### Screening results: formation energy and bulk modulus for crystals that contain europium

Here are 6 crystals that contain europium with their formation energy and bulk modulus. Every value was computed with PBEsol, and the runs were done in the unnamed code.

| crystal | formation energy (eV/atom) | bulk modulus (GPa) |
|---|---|---|
| EuGaO3 (C2/m) | −2.4389 | 134.87 |
| EuAl2GaAs (P3m1) | −0.4647 | 58.87 |
| EuBi3 (P4/mmm) | −0.5435 | 52.83 |
| SrEuMg4Sb4 (P2/m) | −0.7560 | 41.64 |
| EuIn2Bi2 (P-3m1) | −0.2985 | 37.80 |
| SrEu (Cmmm) | 0.0306 | 13.89 |

There is a general tendency for a higher formation energy to come with a lower bulk modulus, with some exceptions. Compare EuAl2GaAs with SrEuMg4Sb4: the formation energy is higher for EuAl2GaAs (−0.4647 eV/atom against −0.7560 eV/atom), while the bulk modulus is higher (58.87 GPa against 41.64 GPa). At the top of the range, the formation energy of SrEu is highest, at 0.0306 eV/atom. At the bottom sits EuGaO3, with −2.4389 eV/atom.